A comparison of longitudinal speed of sound, Poisson's ratio and Young's modulus among crystals that contain carbon

The entries of the following table give the longitudinal speed of sound, Poisson's ratio and Young's modulus of 13 crystals that contain carbon, as computed with PET-OMat-S in UPET.

\begin{tabular}{lrrrr}
\hline
crystal & structure & longitudinal speed of sound (km/s) & Poisson's ratio & Young's modulus (GPa) \\
\hline
Mn6Ni2CN & P4/mmm & 4.70 & 0.29 & 115.28 \\
MgMnC2O6 & R-3 & 7.19 & 0.27 & 133.46 \\
Ta3SiC4 & P-43m & 5.32 & 0.37 & 151.93 \\
ScRe2SiC & Cmcm & 5.33 & 0.37 & 159.96 \\
Ni2BC & C2/m & 6.62 & 0.35 & 190.90 \\
Hf2SiC3 & Cm & 5.81 & 0.27 & 257.74 \\
TaCrC2 & P-6 & 6.51 & 0.35 & 269.92 \\
Hf4CN2 & I-4m2 & 5.47 & 0.25 & 329.87 \\
NbVCN & P3m1 & 8.12 & 0.30 & 340.65 \\
Zr5C2N3 & C2/m & 7.93 & 0.23 & 375.26 \\
Ti4CN3 & C2/m & 9.71 & 0.23 & 424.48 \\
HfTaNb2C4 & R3m & 6.90 & 0.24 & 426.21 \\
Ta2W3MoC6 & Cm & 6.71 & 0.24 & 527.88 \\
\hline
\end{tabular}

- Sorting the crystals by Poisson's ratio reveals a general tendency for the Young's modulus to be lower where the Poisson's ratio is higher.
- Comparing TaCrC2 with MgMnC2O6 shows a departure from the tendency: TaCrC2 has the higher Poisson's ratio (0.35 versus 0.27) but the higher Young's modulus (269.92 GPa versus 133.46 GPa).
- Separating the table into the 3 crystals that contain silicon and the rest gives mean values of the Poisson's ratio of 0.34 and 0.28 respectively.